The table lists maximum atomic spin moment and distance to the site's neighbours for 20 point defects in crystals that contain oxygen. All values were calculated at the r2SCAN level with the unnamed plane-wave code.

```json
[
  {"crystal": "Na3VO4", "crystal structure": "I-42m", "defect": "Mo-doped, +2.4% biaxial strain in the (001) plane, cell of 32 atoms", "max. spin moment of an atom (μB)": 0.366, "mean distance to neighbours (Å)": 1.827},
  {"crystal": "SiSn6O8", "crystal structure": "F-43m", "defect": "16.7% Bi", "max. spin moment of an atom (μB)": 0.142, "mean distance to neighbours (Å)": 2.186},
  {"crystal": "GaInO3", "crystal structure": "P6_3/mmc", "defect": "As-doped, cell of 30 atoms", "max. spin moment of an atom (μB)": 0.318, "mean distance to neighbours (Å)": 2.471},
  {"crystal": "Bi2SeO2", "crystal structure": "I4/mmm", "defect": "10% Ru", "max. spin moment of an atom (μB)": 0.980, "mean distance to neighbours (Å)": 2.607},
  {"crystal": "In2O3", "crystal structure": "R-3c", "defect": "Li-doped, cell of 30 atoms", "max. spin moment of an atom (μB)": 0.374, "mean distance to neighbours (Å)": 2.221},
  {"crystal": "ZrO2", "crystal structure": "P2_1/c", "defect": "Mn-doped, cell of 24 atoms", "max. spin moment of an atom (μB)": 2.651, "mean distance to neighbours (Å)": 2.099},
  {"crystal": "MgZnO2", "crystal structure": "P3m1", "defect": "Cu-doped, cell of 48 atoms", "max. spin moment of an atom (μB)": 0.617, "mean distance to neighbours (Å)": 1.985},
  {"crystal": "HfSn3O8", "crystal structure": "C222", "defect": "V-doped, cell of 48 atoms", "max. spin moment of an atom (μB)": 0.807, "mean distance to neighbours (Å)": 1.965},
  {"crystal": "ZrSiO4", "crystal structure": "I4_1/amd", "defect": "Ga-doped, cell of 36 atoms", "max. spin moment of an atom (μB)": 0.094, "mean distance to neighbours (Å)": 1.793},
  {"crystal": "SiO2", "crystal structure": "P3_221", "defect": "Mg-doped, cell of 27 atoms", "max. spin moment of an atom (μB)": 0.404, "mean distance to neighbours (Å)": 1.910},
  {"crystal": "YGaO3", "crystal structure": "Pnma", "defect": "P-doped, cell of 40 atoms", "max. spin moment of an atom (μB)": 0.411, "mean distance to neighbours (Å)": 2.437},
  {"crystal": "ZnMoO4", "crystal structure": "P2/c", "defect": "Cu-doped, cell of 24 atoms", "max. spin moment of an atom (μB)": 0.702, "mean distance to neighbours (Å)": 2.080},
  {"crystal": "LiNbO3", "crystal structure": "R3c", "defect": "N-doped, cell of 40 atoms", "max. spin moment of an atom (μB)": 0.634, "mean distance to neighbours (Å)": 2.134},
  {"crystal": "VO2", "crystal structure": "rutile", "defect": "25% F", "max. spin moment of an atom (μB)": 1.258, "mean distance to neighbours (Å)": 2.090},
  {"crystal": "SrTiO3", "crystal structure": "I4/mcm", "defect": "Ru-doped, cell of 40 atoms", "max. spin moment of an atom (μB)": 1.253, "mean distance to neighbours (Å)": 1.970},
  {"crystal": "V2O3", "crystal structure": "R-3c", "defect": "6.25% Mn", "max. spin moment of an atom (μB)": 4.039, "mean distance to neighbours (Å)": 2.108},
  {"crystal": "Ti4Bi2O11", "crystal structure": "C2/m", "defect": "P-doped, cell of 34 atoms", "max. spin moment of an atom (μB)": 0.203, "mean distance to neighbours (Å)": 2.210},
  {"crystal": "Ge2SnO6", "crystal structure": "C2/c", "defect": "Ga-doped, cell of 36 atoms", "max. spin moment of an atom (μB)": 0.245, "mean distance to neighbours (Å)": 1.993},
  {"crystal": "LaVO4", "crystal structure": "P2_1/c", "defect": "Sn-doped, cell of 24 atoms", "max. spin moment of an atom (μB)": 0.715, "mean distance to neighbours (Å)": 1.973},
  {"crystal": "Mg2HfGeO6", "crystal structure": "R3", "defect": "Ga-doped, cell of 40 atoms", "max. spin moment of an atom (μB)": 0.102, "mean distance to neighbours (Å)": 2.013}
]
```

Of all entries, Bi2SeO2 with 10% Ru has the largest distance to the site's neighbours, 2.607 Å. Ga-doped ZrSiO4 has the smallest one, 1.793 Å. Knowing the distance to the site's neighbours tells little about the maximum atomic spin moment here.